**Crystals that contain oxygen: density and volume per atom**

Below are density and volume per atom for 11 crystals that contain oxygen. The values were computed with MACE-MPA-0, using MACE.

| crystal | structure | density (g/cm³) | volume per atom (Å³) |
|---|---|---|---|
| LuHf2TaO8 | I-4 | 10.11 | 11.51 |
| BaLaTiAlO6 | F-43m | 6.16 | 12.06 |
| Mg3CdO4 | Pm | 3.91 | 13.25 |
| KCaNbSnO6 | F-43m | 4.80 | 13.39 |
| LaYTaNbO8 | C2 | 6.47 | 13.46 |
| MgZnCdO3 | Imm2 | 5.05 | 13.71 |
| ZrNbPb2O6 | Fm-3m | 8.04 | 14.34 |
| Sr2ZrHfO6 | Fm-3m | 6.20 | 14.48 |
| KCaCO3F | P-6m2 | 2.51 | 14.94 |
| Bi2O3 | P2_1/c | 8.98 | 17.24 |
| GePb3O4 | I4mm | 7.59 | 20.72 |

The data show no clear dependence of density on volume per atom. Density in g/cm³ is 1.6605 times the mean atomic mass in u divided by the volume per atom in Å³. The highest density belongs to LuHf2TaO8, at 10.11 g/cm³. The lowest belongs to KCaCO3F, at 2.51 g/cm³.